# Screening of crystals that contain lithium: transverse speed of sound and density

The 13 crystals that contain lithium considered here were each calculated with MACE-MPA-0, using MACE, and their transverse speed of sound and density are collected in the table.

| crystal | structure | transverse speed of sound (km/s) | density (g/cm³) |
|---|---|---|---|
| Li2TaAsO6 | R3 | 4.247 | 6.101 |
| Na2Li2B2O5 | P1 | 3.401 | 2.281 |
| Li8Se3S | Pm-3m | 3.302 | 2.531 |
| Li2GeSnN2O2 | Pc | 3.195 | 4.404 |
| Li2TaNbO6 | Cm | 2.455 | 4.963 |
| Li2InCu | F-43m | 2.326 | 4.993 |
| LiZrTiBiO6 | Cm | 2.194 | 4.850 |
| LiInS2 | P3m1 | 2.145 | 3.255 |
| BaLi2GeSe4 | I-42m | 1.976 | 4.256 |
| Cs4NaLi3Si2O8 | P1 | 1.973 | 4.003 |
| SrLiIn3P4 | P-43m | 1.892 | 3.881 |
| NaLiAg2O2 | C2/c | 1.875 | 5.188 |
| CaLiZn2 | F-43m | 1.373 | 3.905 |

Li2TaAsO6 shows the highest density in the set, 6.101 g/cm³, while the lowest density, 2.281 g/cm³, is found for Na2Li2B2O5. Within this set, the density offers no reliable guide to the transverse speed of sound.